## The density and volume per atom of crystals that contain tin from calculation

I calculated the density and volume per atom of 15 crystals that contain tin with PBE, using VASP, and collect the results in the table below.

```json
[
  {"crystal": "Mo2Sn", "structure": "I4/mmm", "density (g/cm³)": 9.9, "volume per atom (Å³)": 17.32},
  {"crystal": "PtSnSe3", "structure": "cubic perovskite", "density (g/cm³)": 7.3, "volume per atom (Å³)": 25.13},
  {"crystal": "SnSb2C3", "structure": "P6/mmm", "density (g/cm³)": 6.7, "volume per atom (Å³)": 16.43},
  {"crystal": "ZnSn2N", "structure": "P6_3/mmc", "density (g/cm³)": 6.6, "volume per atom (Å³)": 19.97},
  {"crystal": "SnTe", "structure": "Pmmm", "density (g/cm³)": 6.5, "volume per atom (Å³)": 31.27},
  {"crystal": "Sn2Te", "structure": "CdI2 type", "density (g/cm³)": 6.5, "volume per atom (Å³)": 30.91},
  {"crystal": "Sn2F", "structure": "P6_3/mmc", "density (g/cm³)": 6.5, "volume per atom (Å³)": 21.80},
  {"crystal": "Sn3H", "structure": "Cu3Au type", "density (g/cm³)": 6.4, "volume per atom (Å³)": 23.12},
  {"crystal": "SnTe3", "structure": "P4/mmm", "density (g/cm³)": 6.3, "volume per atom (Å³)": 32.87},
  {"crystal": "Sn2As3", "structure": "P6/mmm", "density (g/cm³)": 5.3, "volume per atom (Å³)": 28.71},
  {"crystal": "Mg3SnO4", "structure": "Im-3m", "density (g/cm³)": 4.7, "volume per atom (Å³)": 11.40},
  {"crystal": "Sn2C3", "structure": "P4/mmm", "density (g/cm³)": 4.6, "volume per atom (Å³)": 19.71},
  {"crystal": "MgSnO2", "structure": "Pm", "density (g/cm³)": 4.1, "volume per atom (Å³)": 17.88},
  {"crystal": "SnBr4Cl", "structure": "P-6m2", "density (g/cm³)": 3.2, "volume per atom (Å³)": 40.68},
  {"crystal": "NaSnS3", "structure": "P6_3/mmc", "density (g/cm³)": 3.1, "volume per atom (Å³)": 25.39}
]
```

The volume per atom and the density show no consistent relation across these crystals. Density follows directly from two quantities, the mean atomic mass and the volume per atom. Taking their ratio in u/Å³ and multiplying by 1.6605 converts it to g/cm³. I find a clear difference in density between PtSnSe3 and NaSnS3, 7.3 g/cm³ against 3.1 g/cm³, even though their volumes per atom are close at 25.13 Å³ and 25.39 Å³.